We use CP2K 2026.2 to calculate, with PBE, the density of states near the Fermi level, Fermi velocity and formation energy of 9 crystals that contain cadmium. The table collects the results. The formula gives the mean atomic mass directly, independent of the calculations.

| crystal | DOS within 0.2 eV of the Fermi level (states/eV per atom) | mean Fermi velocity (×10⁵ m/s) | formation energy (eV/atom) | mean atomic mass (u) |
|---|---|---|---|---|
| YCd3 (Fm-3m) | 0.3 | 8.2 | -0.286 | 106.53 |
| CaCd (CsCl type) | 0.7 | 7.1 | -0.338 | 76.24 |
| InCd3 (R-3m) | 0.4 | 10.3 | 0.021 | 113.01 |
| CdCo2Si (P4/mmm) | 0.6 | 3.1 | -0.133 | 64.59 |
| BaCd (CsCl type) | 0.7 | 6.1 | -0.349 | 124.87 |
| Cd2SbI (P4/mmm) | 0.3 | 8.6 | -0.189 | 118.37 |
| CdSnTe2 (R-3m) | 0.3 | 6.3 | -0.350 | 121.58 |
| Cd2Bi (Fmmm) | 0.4 | 9.9 | 0.074 | 144.60 |
| CdAg2Ge (Heusler) | 0.3 | 9.7 | 0.129 | 100.19 |

CdAg2Ge has the highest formation energy in the table, 0.129 eV/atom, and CdSnTe2 has the lowest formation energy, -0.350 eV/atom. On the whole, the crystals with the higher Fermi velocity also have the higher formation energy. The tendency fails for CaCd against CdCo2Si: the Fermi velocity of CaCd is higher (7.1 ×10⁵ m/s versus 3.1 ×10⁵ m/s), and still its formation energy is lower (-0.338 eV/atom versus -0.133 eV/atom).